### Crystals of three elements: density and volume per atom

The rows hold 12 crystals of three elements. Their density and volume per atom are calculated values, obtained with MACE-MPA-0 in MACE 0.3.16. Mean atomic masses follow from the formulas. They are not results of the calculations.

\begin{tabular}{lrrrr}
\hline
crystal & structure & mean atomic mass (u) & density (g/cm³) & volume per atom (Å³) \\
\hline
CrSiO4 & Cmmm & 24 & 4.408 & 9.046 \\
ZrTi3O8 & I-42m & 30 & 4.645 & 10.809 \\
NbGeO4 & Cmmm & 38 & 5.702 & 11.141 \\
MgCuO2 & P-6m2 & 30 & 4.448 & 11.186 \\
Mn6PdIr & P-6m2 & 79 & 10.429 & 12.505 \\
TiWSi4 & Cmmm & 57 & 7.088 & 13.434 \\
TiSiGe & F222 & 50 & 5.463 & 15.053 \\
Al8InPb3 & P-3m1 & 79 & 5.921 & 22.255 \\
Cd5Se3S2 & C2/m & 86 & 6.340 & 22.607 \\
AgAu2Sn & P-6m2 & 155 & 11.367 & 22.662 \\
RbScS2 & R-3m & 49 & 3.276 & 24.655 \\
GeSnSe2 & R-3m & 87 & 5.794 & 25.026 \\
\hline
\end{tabular}

No crystal in the table exceeds AgAu2Sn in density, at 11.367 g/cm³. None falls below RbScS2, at 3.276 g/cm³. Mean atomic mass and density go together, as a rule. A higher mean atomic mass mostly comes with a higher density. GeSnSe2 breaks the tendency. With 87 u, its mean atomic mass is higher than the 57 u of TiWSi4. Its density of 5.794 g/cm³ is lower than the 7.088 g/cm³ of TiWSi4. The density of GeSnSe2 is below that of TiWSi4, though GeSnSe2 has the heavier atoms. Each atom of GeSnSe2 takes 25.026 Å³, against 13.434 Å³. Since density is mean atomic mass divided by volume per atom, that is the whole reason. Split the table. The 4 crystals that contain oxygen average 4.801 g/cm³ in density, the remaining ones 6.960 g/cm³.